# Crystals of four elements: volume per atom and density

We calculated the volume per atom and density for 12 crystals of four elements with PET-OMat-S+D3(BJ) in UPET, and the results are listed below. The mean atomic mass is worked out from the formula, not from the calculations.

```
crystal               volume per atom (Å³)  density (g/cm³)  mean atomic mass (u)
AlGaSbAs (Pm)                        25.88             4.71                  73.3
InBAsN (P-6m2)                       18.52             4.81                  53.6
In8Te2Se3S3 (Cm)                     29.76             5.25                  94.2
K3TaNb2O9 (Cmmm)                     13.03             5.34                  41.9
Ga3In3Sb5P (P31m)                    30.16             5.48                  99.5
AlInCdTe4 (I-4)                      33.03             5.49                 109.2
Ga3TlGe4Te4 (Cm)                     28.61             5.87                 101.2
SbAsTeSe2 (R3m)                      26.00             6.16                  96.4
Sr2GaSbO6 (Fm-3m)                    12.46             6.17                  46.3
Ba4Sn5PbO15 (P4/mmm)                 14.30             7.38                  63.6
W3MoSe6S2 (P3m1)                     19.31             8.49                  98.8
Re3Te2Se2Br (P-1)                    24.97             8.74                 131.5
```

Crystals with a higher mean atomic mass mostly have a larger volume per atom as well. Here is one case that does not fit: the mean atomic mass is 131.5 u for Re3Te2Se2Br and 94.2 u for In8Te2Se3S3, while the volume per atom is 24.97 Å³ for Re3Te2Se2Br and 29.76 Å³ for In8Te2Se3S3, so Re3Te2Se2Br has the smaller volume per atom of the two. The volume per atom runs from 12.46 Å³ for Sr2GaSbO6 up to 33.03 Å³ for AlInCdTe4.